Density and mean nearest-neighbour distance for crystals that contain oxygen

Below are density and mean nearest-neighbour distance for 13 crystals that contain oxygen. The values were computed with PET-OMat-S, using UPET 0.3.1. Unlike the other values, the mean atomic mass is not computed. It is derived from the formula.

| crystal | structure | density (g/cm³) | mean nearest-neighbour distance (Å) | mean atomic mass (u) |
|---|---|---|---|---|
| CaRuPbBiO6 | F-43m | 7.3 | 2.18 | 65.33 |
| Ta3GeS4O | P-6m2 | 7.3 | 2.34 | 84.41 |
| Ba2ZrSnO6 | I4/m | 6.5 | 2.28 | 58.06 |
| CrReW2O12 | I4/mmm | 5.9 | 1.89 | 49.87 |
| Zr3TiTe2O6 | Pm | 5.4 | 2.15 | 56.06 |
| MnCdO2 | Cm | 5.3 | 2.12 | 49.84 |
| SrCaNbFeO6 | F-43m | 5.0 | 2.12 | 37.24 |
| LiLaTi2O6 | I-42m | 4.9 | 2.06 | 33.76 |
| Ti2MnNiO6 | R3 | 4.7 | 1.93 | 30.54 |
| Na2Cu2TeO6 | C2/m | 4.6 | 2.03 | 36.06 |
| Fe3O2F4 | Pmn2_1 | 4.3 | 1.99 | 30.61 |
| AlGaCO | P3m1 | 4.2 | 1.93 | 31.18 |
| Mg2Sc2AlGaO8 | Pm | 3.8 | 1.96 | 25.94 |

As a tendency, mean atomic mass is higher in crystals whose density is higher. Ti2MnNiO6 and AlGaCO depart from this. The density of Ti2MnNiO6 is higher (4.7 g/cm³ against 4.2 g/cm³), but its mean atomic mass is lower (30.54 u against 31.18 u). The density of AlGaCO is below that of Ti2MnNiO6 while its mean atomic mass is higher. Density is mean atomic mass divided by volume per atom, and the atoms of AlGaCO take up more room (12.287 Å³ against 10.799 Å³).